### Lattice parameter a, effective electron mass and lattice thermal conductivity at 300 K of crystals with the rock-salt structure

The numbers in this table are calculated, not measured: lattice parameter a, effective electron mass and lattice thermal conductivity at 300 K for 9 crystals with the rock-salt structure, from PBEsol runs in GPAW.

```json
[
  {"crystal": "SrTe", "a (Å)": 6.6165, "electron mass (mₑ)": 0.338, "lattice thermal conductivity at 300 K (W/(m K))": 9.4},
  {"crystal": "BaSe", "a (Å)": 6.5652, "electron mass (mₑ)": 0.381, "lattice thermal conductivity at 300 K (W/(m K))": 8.2},
  {"crystal": "PbTe", "a (Å)": 6.4289, "electron mass (mₑ)": 0.121, "lattice thermal conductivity at 300 K (W/(m K))": 2.6},
  {"crystal": "CaTe", "a (Å)": 6.2975, "electron mass (mₑ)": 0.338, "lattice thermal conductivity at 300 K (W/(m K))": 10.1},
  {"crystal": "SrS", "a (Å)": 5.9812, "electron mass (mₑ)": 0.405, "lattice thermal conductivity at 300 K (W/(m K))": 12.7},
  {"crystal": "CaS", "a (Å)": 5.6442, "electron mass (mₑ)": 0.403, "lattice thermal conductivity at 300 K (W/(m K))": 27.5},
  {"crystal": "MgS", "a (Å)": 5.1798, "electron mass (mₑ)": 0.346, "lattice thermal conductivity at 300 K (W/(m K))": 18.7},
  {"crystal": "SrO", "a (Å)": 5.1331, "electron mass (mₑ)": 0.513, "lattice thermal conductivity at 300 K (W/(m K))": 12.8},
  {"crystal": "NaF", "a (Å)": 4.6323, "electron mass (mₑ)": 0.556, "lattice thermal conductivity at 300 K (W/(m K))": 15.5}
]
```

Roughly speaking, lattice thermal conductivity at 300 K runs against lattice parameter a: a larger lattice parameter a mostly goes with a lower lattice thermal conductivity at 300 K. Compare SrTe with PbTe: lattice parameter a is 6.6165 Å and 6.4289 Å, lattice thermal conductivity at 300 K is 9.4 W/(m K) and 2.6 W/(m K). So SrTe has the larger lattice parameter a but the higher lattice thermal conductivity at 300 K. Likewise for CaS and SrO: with 5.6442 Å against 5.1331 Å, CaS has the larger lattice parameter a, yet CaS is the one whose lattice thermal conductivity at 300 K is higher (27.5 W/(m K) vs. 12.8 W/(m K)).